# Crystals of space group Pmm2: net spin moment per atom and density of states near the Fermi level

The table covers 8 crystals of space group Pmm2. Their net spin moment per atom and density of states near the Fermi level were not measured but calculated, using LDA as implemented in Quantum ESPRESSO 7.5. The crystal structures had been relaxed with PBEsol before these calculations. Unlike the other columns, the mean atomic mass came directly from the formula of each crystal.

```
crystal,mean atomic mass (u),net moment per atom (μB),DOS within 0.2 eV of the Fermi level (states/eV per atom)
Fe2Co2Ni3Pd,64.0,1.382,0.77
Mn2Co3Pt3,109.0,1.259,1.52
MnNi2Pt,91.9,1.205,1.21
Fe2Ni3Pd2Pt,87.0,1.154,0.86
MnCoNi6,58.3,1.025,1.23
CoNi6Pt,75.8,0.748,1.48
CoRhRu2,91.0,0.243,1.18
TiAlAg6,90.3,0.000,0.53
```

The net spin moment per atom ranged from 0.000 μB for TiAlAg6 to 1.382 μB for Fe2Co2Ni3Pd. In this set, the density of states near the Fermi level did not follow the net spin moment per atom in any clear way. Of the crystals in the table, 5 contain nickel. Their mean net spin moment per atom was 1.103 μB, against 0.501 μB for the others.